We report the mean nearest-neighbour distance and elastic constant C44 of 13 crystals with the Heusler structure, calculated at the PET-OMat-S level with UPET 0.3.1.

```
crystal  mean nearest-neighbour distance (Å)  C44 (GPa)
Ni2RuGe                                 2.53       35.9
MnNi2Sn                                 2.62       84.9
ZnNi2Ge                                 2.52       65.3
TiCr2Mo                                 2.61       40.7
AlNi2W                                  2.56       92.8
TaAgIr2                                 2.75      134.7
TmInFe2                                 2.82       57.9
Ta2CoMo                                 2.73       84.6
NiAg2Ru                                 2.71       85.5
Zr2HfZn                                 2.98       65.6
MnRh2Si                                 2.59       75.9
MnAg2Sn                                 2.90       36.0
AlRu2W                                  2.65      104.6
```

Across the set, mean nearest-neighbour distance spans 2.52 Å (ZnNi2Ge) to 2.98 Å (Zr2HfZn). Within this table, elastic constant C44 gives little indication of mean nearest-neighbour distance.